**Values of maximum shift of a host atom, outward shift of the neighbours and defect formation energy in a set of arsenic vacancies**

We calculated the maximum shift of a host atom, outward shift of the neighbours and defect formation energy of 6 arsenic vacancies with PBEsol, using VASP, and list them in the following table.

| crystal | crystal structure | defect | max. shift of a host atom (Å) | mean outward shift of neighbours (Å) | defect formation energy (eV) |
|---|---|---|---|---|---|
| AlGa2AsN2 | P3m1 | As vacancy, cell of 23 atoms | 0.40 | -0.34 | -0.9 |
| TiCoAs | half-Heusler | As vacancy, cell of 23 atoms | 0.05 | 0.05 | 5.7 |
| AlGaInAs3 | Imm2 | As vacancy (next to 2 Al and 2 In), cell of 29 atoms | 0.57 | -0.28 | 2.9 |
| Al5GaAs6 | Pmm2 | As vacancy (site 2 of 4), cell of 23 atoms | 0.52 | -0.25 | 3.6 |
| LaAs | rock salt | As vacancy, cell of 53 atoms | 0.11 | 0.11 | 2.9 |
| BaZn2As2 | I4/mmm | As vacancy, cell of 24 atoms | 0.20 | -0.20 | 1.9 |

The As vacancy in LaAs has the largest outward shift of the neighbours (0.11 Å) and the As vacancy in AlGa2AsN2 the smallest outward shift of the neighbours (-0.34 Å). Across the table, a larger outward shift of the neighbours generally occurs with a smaller maximum shift of a host atom. The As vacancy in AlGaInAs3 runs against this trend: its outward shift of the neighbours is larger than that of the As vacancy in AlGa2AsN2 (-0.28 Å against -0.34 Å), yet its maximum shift of a host atom is larger (0.57 Å against 0.40 Å). The energies listed are for neutral defects. Atoms removed or added are exchanged with the pure elements.